# Point defects in crystals that contain arsenic: maximum shift of a host atom, outward shift of the neighbours and defect formation energy

The table below gives maximum shift of a host atom, outward shift of the neighbours and defect formation energy for 10 point defects in crystals that contain arsenic, all calculated with PBE using VASP.

| crystal | crystal structure | defect | max. shift of a host atom (Å) | mean outward shift of neighbours (Å) | defect formation energy (eV) |
|---|---|---|---|---|---|
| Al4Sb2AsP | R3m | As-on-P antisite, cell of 32 atoms | 0.1 | 0.059 | 0.073 |
| In4As3P | P3m1 | As-on-P antisite, cell of 32 atoms | 0.1 | 0.059 | -0.048 |
| K4BeAsP | R3m | Be-on-P antisite, cell of 28 atoms | 0.1 | 0.099 | 4.474 |
| GaInAsP | R3m | In-on-As antisite, cell of 28 atoms | 0.1 | 0.121 | 2.376 |
| BiSbAs2O10 | P-1 | O vacancy (site 2 of 5), cell of 27 atoms | 0.2 | -0.193 | 1.752 |
| AlInSbAs | R3m | In-on-Sb antisite, cell of 28 atoms | 0.2 | -0.051 | 1.240 |
| Al2SbAs | Cm | Al vacancy (site 5 of 6), cell of 23 atoms | 0.3 | -0.187 | 2.621 |
| GaIn3Sb2As2 | R3m | In vacancy (next to 3 As and 1 Sb), cell of 31 atoms | 0.6 | -0.321 | 2.623 |
| MnPdAs | P-62m | Pd-on-As antisite (next to 6 Mn and 3 Pd), cell of 27 atoms | 0.9 | -0.015 | 0.431 |
| In4SbAsP2 | R3m | P vacancy (site 1 of 2), cell of 31 atoms | 1.2 | -0.303 | 1.583 |

Where the maximum shift of a host atom is larger, the outward shift of the neighbours is usually smaller. One exception is the Pd-on-As antisite in MnPdAs: its maximum shift of a host atom is larger than that of the O vacancy in BiSbAs2O10 (0.9 Å against 0.2 Å), yet its outward shift of the neighbours is larger (-0.015 Å against -0.193 Å).

For the defects, I used the neutral state and the pure elements as the source and sink of atoms.